**Calculated minimum direct gaps for crystals that contain strontium**

For 8 crystals that contain strontium I calculated the minimum direct gaps with revPBE, using FLEUR MaX-R8.1. The results are in the table. All structures had been relaxed with r2SCAN first, and the calculations here were done on those. The mean atomic mass did not need a calculation and simply followed from the chemical formula.

| crystal | structure | minimum direct gap (eV) | mean atomic mass (u) |
|---|---|---|---|
| Sr2TiO4 | I4/mmm | 2.22 | 41 |
| Sr2ZrO4 | I4/mmm | 3.40 | 47 |
| SrZn2N2 | P-3m1 | 0.58 | 49 |
| Sr2HfTiO6 | P4/mmm | 2.61 | 50 |
| SrZn2P2 | P-3m1 | 0.97 | 56 |
| SrGaGeH | P3m1 | 0.64 | 58 |
| BaSrHf2O6 | Fm-3m | 3.80 | 68 |
| SrSe | rock salt | 2.89 | 83 |

Across these crystals, knowing the minimum direct gap told little about the mean atomic mass. Taking only the 4 crystals that contain oxygen, I got a mean minimum direct gap of 3.01 eV. The others gave a mean of 1.27 eV. BaSrHf2O6 had the largest minimum direct gap in the table (3.80 eV), and SrZn2N2 had the smallest minimum direct gap (0.58 eV).